Distance to the site's neighbours and substitution energy for a set of hafnium-doped crystals that contain aluminium

The table below lists the distance to the site's neighbours and substitution energy of 9 hafnium-doped crystals that contain aluminium, as calculated with PET-MAD-S 1.6 in UPET 0.3.1.

| crystal | crystal structure | defect | mean distance to neighbours (Å) | substitution energy (eV) |
|---|---|---|---|---|
| Y2Sc2AlN5 | R3m | Hf-doped, cell of 30 atoms | 2.2280 | -0.989 |
| ScAlN2 | R-3m | Hf-doped, +2% biaxial strain in the (0001) plane, cell of 32 atoms | 2.1889 | 0.244 |
| Zr5Al2C3 | R-3m | Hf-doped, cell of 30 atoms | 2.2616 | -0.054 |
| TiAl | P4/mmm | Hf-doped, cell of 32 atoms | 2.8753 | 0.268 |
| TiNbAl2Ru4 | R-3m | Hf-doped, cell of 32 atoms | 2.6794 | -0.159 |
| ZrAl3 | I4/mmm | Hf-doped, cell of 32 atoms | 2.8944 | 0.383 |
| TiAl2 | I4_1/amd | Hf-doped, cell of 24 atoms | 2.8624 | 0.170 |
| TiNbAl5Cu | P4/mmm | Hf-doped, cell of 32 atoms | 2.8686 | 0.299 |
| Ti3NbAl2C2 | P3m1 | Hf-doped, cell of 32 atoms | 2.2222 | -0.136 |

The distance to the site's neighbours ranges from 2.1889 Å for Hf-doped ScAlN2 to 2.8944 Å for Hf-doped ZrAl3. The distance to the site's neighbours and the substitution energy rise together in most cases, though not in every pair of crystals. Hf-doped TiNbAl2Ru4 departs from this trend. Its distance to the site's neighbours is larger than that of Hf-doped ScAlN2 (2.6794 Å against 2.1889 Å), yet its substitution energy is lower (-0.159 eV against 0.244 eV). With a distance to the site's neighbours of 2.2280 Å, Hf-doped Y2Sc2AlN5 closely matches Hf-doped Ti3NbAl2C2 (2.2222 Å), but the substitution energy of Hf-doped Y2Sc2AlN5, -0.989 eV, is clearly distinct from the -0.136 eV of Hf-doped Ti3NbAl2C2. Of the crystals in the table, 5 contain titanium. Their mean distance to the site's neighbours is 2.7016 Å, while that of the remaining crystals is 2.3932 Å. The defects considered are neutral, and their energies refer to atoms exchanged with the pure elements.